Fluorine-doped crystals: distance to the site's neighbours, change in volume per atom and maximum gap near the Fermi level

The values of distance to the site's neighbours, change in volume per atom and maximum gap near the Fermi level in the table come from PBEsol calculations in Quantum ESPRESSO 7.5 on 10 fluorine-doped crystals.

```
crystal     crystal structure                     defect  mean distance to neighbours (Å)  change in volume (%)  max. gap near the Fermi level (eV)
ZrO2                 P4_2/nmc  F-doped, cell of 24 atoms                            2.163                  0.44                                3.94
BaSr2Hf3O9             P4/mmm  F-doped, cell of 30 atoms                            2.237                  0.65                                3.78
HfTi3O8                  C222  F-doped, cell of 36 atoms                            2.169                  0.57                                2.58
MgZnO2                   R-3m  F-doped, cell of 28 atoms                            2.257                  3.02                                2.23
NaO                     P-62m  F-doped, cell of 36 atoms                            2.219                  2.00                                2.15
BaSrTi2O6                 R3m  F-doped, cell of 30 atoms                            2.175                  0.23                                1.96
Bi2SO2                 I4/mmm  F-doped, cell of 25 atoms                            2.461                  1.34                                0.72
ZnO                  wurtzite  F-doped, cell of 36 atoms                            2.170                  1.74                                0.64
WO3                 ReO3 type  F-doped, cell of 32 atoms                            1.997                  0.33                                0.53
W3MoO12                  Amm2  F-doped, cell of 32 atoms                            1.997                 -0.30                                0.47
```

The distance to the site's neighbours barely separates F-doped BaSr2Hf3O9 (2.237 Å) from F-doped NaO (2.219 Å), yet their change in volume per atom differs clearly, at 0.65 % and 2.00 %. Where the distance to the site's neighbours is larger, the change in volume per atom is usually larger too. One exception involves F-doped BaSr2Hf3O9 and F-doped ZnO. The distance to the site's neighbours of F-doped BaSr2Hf3O9 is larger (2.237 Å against 2.170 Å), but its change in volume per atom is smaller (0.65 % against 1.74 %).